For 18 crystals of space group P2_1 that contain oxygen, we worked out the effective electron mass, band gap and volume per atom. The method was PBEsol, and the program was VASP. The table shows the values.

| crystal | electron mass (mₑ) | band gap (eV) | volume per atom (Å³) |
|---|---|---|---|
| LiAgCO3 | 0.957 | 1.84 | 11.280 |
| Cd3Te3O10 | 1.322 | 2.07 | 14.609 |
| SnCO4 | 0.456 | 1.68 | 11.382 |
| BaSrSn2O4 | 0.686 | 1.60 | 18.370 |
| SiGeSn2O8 | 0.234 | 1.40 | 10.336 |
| La2YAlO6 | 0.530 | 4.03 | 14.650 |
| SiCO4 | 0.593 | 6.27 | 9.893 |
| SiO2 | 0.553 | 5.58 | 15.406 |
| Mg2AlInP2O10 | 0.541 | 3.80 | 13.249 |
| Cd3S3O10 | 0.861 | 3.47 | 13.370 |
| ZrHf3O8 | 1.323 | 3.77 | 11.394 |
| TaAlO4 | 2.257 | 2.92 | 9.812 |
| CaLiSnHO4 | 0.443 | 2.62 | 12.342 |
| CaLiGeHO4 | 0.463 | 3.90 | 11.318 |
| NbAlO4 | 2.494 | 2.56 | 9.765 |
| AlGaO3 | 0.409 | 3.31 | 13.881 |
| Li2H2SeO5 | 0.754 | 4.15 | 11.237 |
| WSeO6 | 0.821 | 0.60 | 13.111 |

In the table, the effective electron mass ranges from 0.234 mₑ for SiGeSn2O8 to 2.494 mₑ for NbAlO4. So NbAlO4 has the largest effective electron mass and SiGeSn2O8 the smallest effective electron mass. There is no clear trend between volume per atom and effective electron mass in this set of crystals. The volume per atom of SiCO4 (9.893 Å³) is close to that of TaAlO4 (9.812 Å³). The effective electron mass is not close, though. It is 0.593 mₑ for SiCO4 and 2.257 mₑ for TaAlO4.